The mean nearest-neighbour distance and c-axis Drude plasma energy given here for 12 crystals that contain silver come from r2SCAN calculations in the unnamed plane-wave code.

```
crystal	mean nearest-neighbour distance (Å)	c-axis Drude plasma energy (eV)
La2CuAg (P4/mmm)	3.19	4.21
In5Ag (P4/mmm)	3.14	8.92
AgPt (R-3m)	2.78	5.53
AgPdSn2 (P-3m1)	2.75	5.80
TiAlAg (I4mm)	2.75	3.46
In3NiAg (P3m1)	2.70	4.55
AgRh (P3m1)	2.69	4.62
AlCuAg2 (P3m1)	2.64	7.02
Al2CuAg (P3m1)	2.64	6.43
Al3NiAg2 (P4/mmm)	2.63	5.45
In2Ni3Ag (P-6m2)	2.58	4.78
Cu2AgIr (P3m1)	2.58	5.53
```

The c-axis Drude plasma energy and the mean nearest-neighbour distance show no clear relation in this table.